A table of gap between filled and empty levels and maximum atomic spin moment for point defects in crystals that contain tantalum

Here we look at 6 point defects in crystals that contain tantalum. For each one, the table gives the gap between filled and empty levels and maximum atomic spin moment, calculated with r2SCAN using the unnamed plane-wave code. Before these calculations, the crystal structures had been relaxed with PBE.

```
crystal    crystal structure                                      defect  gap between filled and empty levels (eV)  max. spin moment of an atom (μB)
TaNbO5                P2_1/m                   P-doped, cell of 28 atoms                                     1.307                              0.43
Li2TaNbO6                 R3  Li vacancy (site 1 of 2), cell of 39 atoms                                     0.000                              0.07
YTaO4                   P2_1            Y interstitial, cell of 25 atoms                                     0.554                              0.20
LaYTa2O8                  C2                  Zr-doped, cell of 48 atoms                                     0.217                              0.34
Ta2O5                   Cmmm                   N-doped, cell of 28 atoms                                     1.233                              0.63
TaAlN2O                   Cc                   W-doped, cell of 30 atoms                                     0.908                              0.25
```

Of all the crystals in the table, P-doped TaNbO5 has the largest gap between filled and empty levels, at 1.307 eV, and the Li vacancy in Li2TaNbO6 has the smallest gap between filled and empty levels, at 0.000 eV. There is a tendency in the table: where the gap between filled and empty levels is larger, the maximum atomic spin moment is usually larger as well. It is a tendency, not a strict law, so some crystals may not follow it. One exception is given by P-doped TaNbO5 and N-doped Ta2O5, with values of gap between filled and empty levels of 1.307 eV and 1.233 eV and values of maximum atomic spin moment of 0.43 μB and 0.63 μB. Here the crystal with the larger gap between filled and empty levels, P-doped TaNbO5, has the smaller maximum atomic spin moment.